Mean nearest-neighbour distance and band gap for a set of films with (11-20) faces

For 12 films with (11-20) faces, the table gives mean nearest-neighbour distance and band gap. The values come from PBE calculations that I run in the unnamed code.

```
crystal             crystal structure    film  mean nearest-neighbour distance (Å)  band gap (eV)
Al4SiC2(11-20)                   R-3m   5.3 Å                                 2.04           0.00
Ge3C(11-20)                     P-6m2   5.5 Å                                 2.12           0.00
CoNiAs2(11-20)                  P-3m1   5.4 Å                                 2.30           0.00
TaMoCN(11-20)                    P3m1   5.9 Å                                 2.07           0.00
TiMnSbAs(11-20)                  P3m1   3.7 Å                                 2.54           0.00
TaN(11-20)                    WC type  13.3 Å                                 2.19           0.00
In4SbAs3(11-20)                  P3m1  11.1 Å                                 2.68           0.59
GaInSe3(11-20)                    R3c   3.4 Å                                 2.45           0.62
Cd2Hg2Te3Se(11-20)                R3m   9.3 Å                                 2.74           0.91
Ga2SbAs(11-20)                   P3m1   4.2 Å                                 2.48           1.53
In2SbP(11-20)                    P3m1   4.4 Å                                 2.59           1.64
CdPbSeS(11-20)                    R3m   6.3 Å                                 2.58           1.66
```

The band gap and the mean nearest-neighbour distance mostly go together. A larger band gap usually comes with a larger mean nearest-neighbour distance. Against this tendency, Ga2SbAs(11-20) has a larger band gap than In4SbAs3(11-20) (1.53 eV against 0.59 eV) and yet a smaller mean nearest-neighbour distance (2.48 Å against 2.68 Å). CdPbSeS(11-20) and Cd2Hg2Te3Se(11-20) break the trend too: CdPbSeS(11-20) has the larger band gap (1.66 eV against 0.91 eV), yet its mean nearest-neighbour distance of 2.58 Å is smaller than the 2.74 Å of Cd2Hg2Te3Se(11-20). Al4SiC2(11-20) has the smallest mean nearest-neighbour distance, 2.04 Å, and Cd2Hg2Te3Se(11-20) the largest, 2.74 Å.